**Formation energy, Fermi velocity and minimum optical phonon frequency for a set of crystals that contain cobalt**

For 13 crystals that contain cobalt, we calculated formation energy, Fermi velocity and minimum optical phonon frequency with LDA, using GPAW. The results are given in the following table. Only the mean atomic mass is not a calculated quantity here. It is fixed by the formula.

| crystal | formation energy (eV/atom) | mean Fermi velocity (×10⁵ m/s) | mean atomic mass (u) | min. optical phonon at Γ (cm⁻¹) |
|---|---|---|---|---|
| CoSi2 (fluorite) | -0.607 | 7.66 | 38.37 | 345.57 |
| CoCu2 (fluorite) | 0.749 | 1.44 | 62.01 | 185.79 |
| CoBi (NiAs type) | 0.101 | 4.48 | 133.96 | 112.22 |
| NbAlCo2 (P4/mmm) | -0.428 | 4.05 | 59.44 | 166.51 |
| Al2Co (antifluorite) | -0.340 | 5.79 | 37.63 | 287.14 |
| Fe2CoGe (F-43m) | -0.201 | 3.42 | 60.81 | 223.78 |
| V2Co (antifluorite) | 0.336 | 2.35 | 53.61 | 224.25 |
| TiCo2Bi (Heusler) | -0.042 | 1.61 | 93.68 | -96.78 |
| Al2CoCu (P4/mmm) | -0.461 | 4.58 | 44.11 | 159.66 |
| CoSb (NiAs type) | -0.273 | 5.24 | 90.35 | 159.49 |
| Al2Co (I4/mmm) | -0.471 | 3.50 | 37.63 | 237.13 |
| TiCo2Sn (Heusler) | -0.446 | 2.02 | 71.11 | 184.75 |
| Co2P (antifluorite) | -0.712 | 4.97 | 49.61 | 315.73 |

The minimum optical phonon frequency ranges from -96.78 cm⁻¹ for TiCo2Bi to 345.57 cm⁻¹ for CoSi2. When the crystals are compared pairwise, the one with the higher mean atomic mass mostly has the lower minimum optical phonon frequency. Not every pair follows the rule. For Fe2CoGe the mean atomic mass is 60.81 u and for Al2CoCu it is 44.11 u, yet the minimum optical phonon frequency of Fe2CoGe (223.78 cm⁻¹) is higher than that of Al2CoCu (159.66 cm⁻¹).

Negative entries in the phonon table are how imaginary frequencies are listed. Any such entry means that the structure, as given, is not stable.